## Results for films with (100) faces: mean nearest-neighbour distance and ionisation energy

Computed values of the mean nearest-neighbour distance and ionisation energy are given for 10 films with (100) faces. We used r2SCAN within VASP 6.6.1.

```
crystal	crystal structure	film	mean nearest-neighbour distance (Å)	ionisation energy (eV)
GeSnO4(100)	I-4m2	5.9 Å	1.879	6.598
Ga2InSbAs2(100)	Imm2	6.3 Å	2.515	4.981
Pb4TeSeS2(100)	C2/m	14.0 Å	2.823	5.531
Al2GaAs3(100)	Imm2	12.1 Å	2.437	5.470
Al3As2P(100)	I-4m2	4.0 Å	2.340	5.983
In3As2P(100)	I-4m2	8.5 Å	2.581	5.216
GaAlAs2(100)	Pmn2_1	8.0 Å	2.432	5.447
Pb2SeS(100)	Pmn2_1	8.6 Å	2.798	4.696
TiO2(100)	rutile	11.5 Å	1.883	7.969
Al2O3(100)	C2/m	11.6 Å	1.783	7.218
```

A larger mean nearest-neighbour distance usually goes with a lower ionisation energy in this set. Pb4TeSeS2(100) and Ga2InSbAs2(100) run against this trend. Pb4TeSeS2(100) has the larger mean nearest-neighbour distance (2.823 Å against 2.515 Å). Yet its ionisation energy is higher (5.531 eV against 4.981 eV). The mean nearest-neighbour distance spans from 1.783 Å for Al2O3(100) to 2.823 Å for Pb4TeSeS2(100).